Crystals that contain oxygen: band gap on the k-point mesh and net spin moment per atom

This page collects 15 crystals that contain oxygen together with their band gap on the k-point mesh and net spin moment per atom, which we calculated with r2SCAN using VASP. The geometries were taken from an earlier relaxation with PBE+U. Zero stands for any gap under 0.1 eV. The mean atomic mass in the table was not calculated but simply worked out from each formula.

```
crystal               gap on the k-point mesh (eV)  mean atomic mass (u)  net moment per atom (μB)
NaV2TlO6 (C2/c)                                2.8                  42.5                      0.00
K2CoP2O7 (P-42_1m)                             2.2                  25.9                      0.00
Rb2CoTe2O6 (C2/m)                              1.9                  52.8                      0.00
KCoBO3 (P2_12_12_1)                            1.8                  26.1                      0.00
Na3CoB3O7 (P-1)                                1.6                  19.5                      0.21
Ni2HgP2O8 (Fddd)                               1.3                  39.1                      0.00
NiAg3B3O7 (P-1)                                1.1                  37.6                      0.14
CrInCo2O5 (P6_3/mmc)                           0.4                  40.5                      0.00
FeCo2O4 (Imma)                                 0.3                  34.0                      0.29
Ba2Mn3Pd7O14 (C2/m)                            0.2                  54.2                      0.19
Sr3CoMo2O9 (Cmcm)                              0.0                  43.8                      0.05
KNi4O5F (Cmmm)                                 0.0                  33.9                      0.45
V3MnP4O16 (Pm)                                 0.0                  24.5                      0.42
Zr2Fe4O9 (P3c1)                                0.0                  36.7                      0.07
V2SbO5 (I4_1/amd)                              0.0                  38.0                      0.54
```

For the 3 crystals that contain vanadium, the net spin moment per atom averages 0.32 μB, whereas the other crystals come to 0.12 μB on average. On the whole, the band gap on the k-point mesh runs against the net spin moment per atom: where the net spin moment per atom is larger, the band gap on the k-point mesh tends to be smaller. One exception to this is Na3CoB3O7, which has a larger net spin moment per atom than Sr3CoMo2O9 (0.21 μB against 0.05 μB), yet its band gap on the k-point mesh of 1.6 eV is larger than the 0.0 eV of Sr3CoMo2O9. FeCo2O4 and Zr2Fe4O9 also go against the tendency. The net spin moment per atom of FeCo2O4 is larger at 0.29 μB, compared with 0.07 μB for Zr2Fe4O9, but its band gap on the k-point mesh is larger, 0.3 eV against 0.0 eV.